Table of density and lattice parameter a for crystals of space group P-6m2 that contain nitrogen

For 10 crystals of space group P-6m2 that contain nitrogen I computed the density and lattice parameter a with LDA. The calculations were carried out in Quantum ESPRESSO, and the table summarizes the results. I obtained the mean atomic mass from the chemical formula alone, not from the calculations.

| crystal | density (g/cm³) | mean atomic mass (u) | a (Å) |
|---|---|---|---|
| Al2PN | 2.601 | 25 | 3.6294 |
| ScBN2 | 3.365 | 21 | 3.1598 |
| B2SbN | 4.397 | 39 | 3.3080 |
| GaBAsN | 4.556 | 42 | 3.2616 |
| Y2BrNF2 | 5.096 | 52 | 3.8866 |
| Nb5MoN6 | 8.779 | 54 | 2.9325 |
| TaNbVN3 | 10.407 | 61 | 2.8539 |
| HfVN2 | 11.068 | 64 | 2.9106 |
| TaMoN2 | 12.525 | 76 | 2.8745 |
| Ta2VN3 | 12.908 | 76 | 2.8522 |

The lattice parameter a and the density broadly run against each other in this table. A larger lattice parameter a usually comes with a lower density. I find a departure from this tendency in Y2BrNF2 and ScBN2. The lattice parameter a is 3.8866 Å for Y2BrNF2 and 3.1598 Å for ScBN2, so it is larger for Y2BrNF2, yet the density of Y2BrNF2, 5.096 g/cm³, is higher than the 3.365 g/cm³ of ScBN2. In this set, the lattice parameter a is largest for Y2BrNF2 and smallest for Ta2VN3, at 3.8866 Å and 2.8522 Å respectively.